For 17 crystals of space group P3m1, we calculated mean nearest-neighbour distance, density and formation energy with rev-vdW-DF2, using VASP. The results are given in the following table. Only the mean atomic mass is not a calculated quantity here. It is fixed by the formula.

| crystal | mean nearest-neighbour distance (Å) | density (g/cm³) | mean atomic mass (u) | formation energy (eV/atom) |
|---|---|---|---|---|
| ZrW3Te4Se4 | 2.6679 | 8.52 | 122.42 | -0.4165 |
| TaWMo2Te8 | 2.7511 | 8.47 | 131.46 | -0.2120 |
| NbSnPbC | 2.4386 | 8.16 | 107.71 | 0.2944 |
| TaMoTe2SeS | 2.6026 | 7.82 | 107.19 | -0.5461 |
| Ta2Mo2Se7S | 2.5512 | 7.51 | 94.89 | -0.7854 |
| HfSnTe4 | 2.9276 | 7.03 | 134.60 | -0.4357 |
| Re2Mo2SeS7 | 2.4176 | 6.70 | 72.31 | -0.6766 |
| CrMoSnSe6 | 2.5910 | 6.22 | 82.28 | -0.3314 |
| Ge2SbPTe5 | 2.9311 | 6.14 | 104.00 | -0.0234 |
| Ge4Te4SeS3 | 2.6681 | 5.59 | 81.34 | -0.0734 |
| TiSn2Se5S | 2.6511 | 5.41 | 79.13 | -0.6186 |
| Zn3SiSe | 2.4714 | 5.09 | 60.64 | 0.0444 |
| Si3GeSn2C4 | 2.0417 | 5.03 | 44.23 | 0.1590 |
| Ti2CrSe4S2 | 2.4667 | 4.87 | 58.64 | -1.0081 |
| Ti4TeSe4S3 | 2.5208 | 4.71 | 60.93 | -1.0899 |
| Zr2TiSe3S3 | 2.5631 | 4.60 | 62.60 | -1.4441 |
| TiNbSeS3 | 2.4775 | 4.42 | 52.65 | -1.1867 |

At the upper end of the mean nearest-neighbour distance column stands Ge2SbPTe5 with 2.9311 Å. At the lower end stands Si3GeSn2C4 with 2.0417 Å. When the crystals are compared pairwise, the one with the larger mean nearest-neighbour distance mostly has the higher mean atomic mass too. An exception is found in TiSn2Se5S and NbSnPbC. The mean nearest-neighbour distance is 2.6511 Å for TiSn2Se5S and 2.4386 Å for NbSnPbC, so TiSn2Se5S has the larger mean nearest-neighbour distance, while its mean atomic mass, 79.13 u, is lower than that of NbSnPbC, 107.71 u. A further exception appears for TiNbSeS3 and Re2Mo2SeS7. Here TiNbSeS3 has a larger mean nearest-neighbour distance, 2.4775 Å compared with 2.4176 Å, but a mean atomic mass that is lower, 52.65 u compared with 72.31 u.